# Crystals that contain strontium compared by minimum direct gap, effective hole mass and effective electron mass

Using GPAW with GLLB-SC, we obtained the minimum direct gap, effective hole mass and effective electron mass of 7 crystals that contain strontium, listed in the table below. The crystal structures had been relaxed with PBE before these calculations.

| crystal | structure | minimum direct gap (eV) | hole mass (mₑ) | electron mass (mₑ) |
|---|---|---|---|---|
| Sr2IBrCl2 | R3m | 7.68 | 1.8 | 0.38 |
| BaSrMg4As4 | P-3m1 | 2.80 | 0.3 | 0.50 |
| Ba3SrO4 | Pm-3m | 4.89 | 1.1 | 0.54 |
| Sr3CdF8 | Pm-3m | 8.93 | 3.8 | 0.87 |
| BaSrMg4P4 | P-3m1 | 2.99 | 0.4 | 0.55 |
| BaSr3F8 | Pm-3m | 12.31 | 1.4 | 0.57 |
| BaSrMg4Bi4 | P-3m1 | 1.32 | 0.2 | 0.07 |

Crystals with a larger effective hole mass mostly have a larger minimum direct gap as well. An exception appears between Sr2IBrCl2 (effective hole mass 1.8 mₑ, minimum direct gap 7.68 eV) and BaSr3F8 (effective hole mass 1.4 mₑ, minimum direct gap 12.31 eV). The effective hole mass is larger for Sr2IBrCl2, but its minimum direct gap is smaller. Sr3CdF8 reaches the largest effective hole mass in the table (3.8 mₑ), while BaSrMg4Bi4 has the smallest (0.2 mₑ). Crystals that contain magnesium (3 in the table) reach a mean effective hole mass of 0.3 mₑ, compared with 2.0 mₑ for the rest.